**Crystals of space group R3m: calculated density and volume per atom**

I calculated the density and volume per atom of 11 crystals of space group R3m with PBE in SIESTA 5.4.2 and list the results in the table below. Unlike the other columns, the mean atomic mass requires no calculation and is derived from the formula alone.

| crystal | density (g/cm³) | mean atomic mass (u) | volume per atom (Å³) |
|---|---|---|---|
| ScAuTeS | 5.98 | 100.40 | 27.88 |
| NaCNO | 1.83 | 16.25 | 14.75 |
| Ga2SbP | 4.69 | 73.05 | 25.84 |
| Al2SbP | 3.35 | 51.67 | 25.63 |
| Al3In2Sb5 | 4.63 | 91.94 | 32.94 |
| In2SbP | 4.99 | 95.59 | 31.80 |
| BaTiO3 | 5.77 | 46.64 | 13.43 |
| Si2GeC | 3.72 | 35.20 | 15.73 |
| AlInSbP | 4.29 | 73.63 | 28.52 |
| BaTi2PbO6 | 6.77 | 53.63 | 13.15 |
| GaBSbN | 5.69 | 54.08 | 15.78 |

As a rule, though not without exceptions, the crystals with a larger volume per atom are also those whose mean atomic mass is higher. Compare Si2GeC and BaTi2PbO6. The volume per atom of Si2GeC is larger (15.73 Å³ against 13.15 Å³), but its mean atomic mass is lower (35.20 u against 53.63 u), contrary to the tendency. The volume per atom increases monotonically in the series Al2SbP 25.63 Å³, Ga2SbP 25.84 Å³, In2SbP 31.80 Å³.

The calculations say nothing about whether each of these crystals can be produced, and some have so far only been described on paper.